### Calculated volumes per atom of crystals that contain magnesium

We calculated the volumes per atom of 9 crystals that contain magnesium with r2SCAN in the unnamed code. The table collects the results. The mean atomic mass follows from the formula and is not a calculated result.

```
crystal,mean atomic mass (u),volume per atom (Å³)
Mg6AlSn (P-6m2),36,21.416
Sr3MgO4 (Pm-3m),44,15.677
MgZn2As2P4 (P-42m),48,21.008
MgZn7Si4 (P-43m),50,17.112
MgZrTa2O8 (P2),50,11.627
Mg2Ag (P6_3/mmc),52,20.338
MgCd3Se4 (R-3m),85,22.397
Mg2Cd2Te3Se (Pmmm),92,26.053
MgPd2Pt5 (I4/mmm),152,15.105
```

The volume per atom is largest for Mg2Cd2Te3Se (26.053 Å³) and smallest for MgZrTa2O8 (11.627 Å³). In this set, the volume per atom does not follow the mean atomic mass in any clear way.